### Results for films that contain cadmium: band gap, ionisation energy and electron affinity

Calculated values of band gap, ionisation energy and electron affinity for 20 films that contain cadmium are given below. All runs used HSE06@PBE in GPAW 26.7.0. Geometry: relaxed with r2SCAN prior to the calculations recorded here.

| crystal | crystal structure | film | band gap (eV) | ionisation energy (eV) | electron affinity (eV) |
|---|---|---|---|---|---|
| CdF2(111) | fluorite | 9.3 Å | 5.25 | 9.9 | 4.6 |
| CdHClO(11-20) | P6_3mc | 3.7 Å | 5.05 | 8.8 | 3.7 |
| Zn2CdO3(100) | Cmc2_1 | 10.1 Å | 2.36 | 7.7 | 5.3 |
| Zn2CdS3(100) | Cmc2_1 | 17.8 Å | 3.11 | 7.0 | 3.8 |
| MgZn2Cd3O6(10-10) | P31m | 15.2 Å | 2.09 | 6.9 | 4.8 |
| MgCd2S3(100) | Pmn2_1 | 8.2 Å | 3.10 | 6.9 | 3.8 |
| CdZnS2(11-20) | P3m1 | 5.9 Å | 3.26 | 6.8 | 3.6 |
| MgCd5SeS5(10-10) | P31m | 18.6 Å | 2.51 | 6.7 | 4.2 |
| Cd2SeS(11-20) | P3m1 | 8.4 Å | 2.52 | 6.6 | 4.1 |
| CsCdBr3(10-10) | P6_3/mmc | 6.6 Å | 4.33 | 6.5 | 2.2 |
| CdSe(11-20) | wurtzite | 4.3 Å | 2.95 | 6.5 | 3.5 |
| Cd5Se2S3(010) | Cm | 6.3 Å | 2.47 | 6.4 | 3.9 |
| Cd3Se2S(100) | I-4m2 | 8.6 Å | 2.21 | 6.3 | 4.1 |
| Mg2Cd2HgTeSe4(100) | C2 | 9.7 Å | 1.87 | 6.3 | 4.5 |
| ZnCdTeSe(11-20) | R3m | 6.4 Å | 2.31 | 6.0 | 3.7 |
| Mg3ZnCd2Te6(010) | Cm | 6.8 Å | 2.61 | 5.9 | 3.2 |
| Cd2HgTe2S(010) | Imm2 | 4.5 Å | 1.87 | 5.8 | 3.9 |
| ZnCd2Te3(100) | Imm2 | 8.9 Å | 2.23 | 5.7 | 3.5 |
| BaCd2P2(11-20) | P-3m1 | 6.7 Å | 1.12 | 4.2 | 3.1 |
| Cs4CdAsP(11-20) | R3m | 12.4 Å | 0.96 | 2.6 | 1.6 |

A larger band gap tended to go with a higher ionisation energy in this table. Against this tendency, the ionisation energy of Mg3ZnCd2Te6(010) (5.9 eV) was lower than that of MgZn2Cd3O6(10-10) (6.9 eV), even though Mg3ZnCd2Te6(010) had the larger band gap (2.61 eV against 2.09 eV). Of the crystals in the table, CdF2(111) had the largest band gap (5.25 eV) and Cs4CdAsP(11-20) the smallest band gap (0.96 eV).